I calculated the Poisson's ratio and effective hole mass of 8 crystals of space group Cmmm that contain oxygen with PBEsol in Quantum ESPRESSO and list the results in the table below.

```
crystal    Poisson's ratio  hole mass (mₑ)
HfGe2SnO8            0.285             1.5
ScSbO4               0.285             1.6
SiGe2PbO8            0.280             1.5
SiGeSn2O8            0.281             1.4
TiGeO4               0.273             1.7
HfSiGe2O8            0.262             1.7
ScAsO4               0.275             1.8
Si2GeSnO8            0.258             1.3
```

ScAsO4 shows the largest effective hole mass in the table, 1.8 mₑ, while Si2GeSnO8 shows the smallest, 1.3 mₑ. Within this table, the Poisson's ratio and the effective hole mass appear to be unrelated. Among the crystals, 3 contain tin. Their mean effective hole mass is 1.4 mₑ, compared with 1.7 mₑ for the others.